Computed values of band gaps for crystals that contain selenium

The table below lists the band gaps of 13 crystals that contain selenium, as I calculated them with G0W0@PBE in VASP. For the structures I relied on a prior relaxation with PBEsol. No calculation was needed for the mean atomic mass, since the formula fixes it.

| crystal | band gap (eV) | mean atomic mass (u) |
|---|---|---|
| GaTlSe2 (I4/mcm) | 0.98 | 108.01 |
| MgPbSeS (P-6m2) | 1.01 | 85.63 |
| LiGaSe2 (P-3m1) | 1.36 | 58.65 |
| Y2TeSe2 (I-4m2) | 1.39 | 92.67 |
| ZnCdSe2 (P-4m2) | 1.58 | 83.93 |
| Na3AsSe4 (I-43m) | 1.66 | 57.47 |
| Ga2HgSe4 (I-4) | 1.80 | 93.70 |
| K3BaSe2I (P4/mmm) | 2.07 | 77.07 |
| LaYSe3 (P3m1) | 2.47 | 92.95 |
| Mg4TeSeS2 (P3m1) | 2.79 | 45.99 |
| MgZn3Se2S2 (P3m1) | 2.91 | 55.31 |
| Sr2PtSeO6 (C2/m) | 3.92 | 54.53 |
| KLiSe (P4/nmm) | 4.26 | 41.67 |

The band gap ranges from 0.98 eV for GaTlSe2 to 4.26 eV for KLiSe. Where the mean atomic mass is higher, the band gap tends to be smaller.

One deviation concerns LaYSe3 and LiGaSe2: with 92.95 u against 58.65 u, LaYSe3 has the higher mean atomic mass, yet its band gap, 2.47 eV, is larger than the 1.36 eV of LiGaSe2. Separating out the 3 crystals that contain gallium gives a mean band gap of 1.38 eV for them and 2.41 eV for the rest.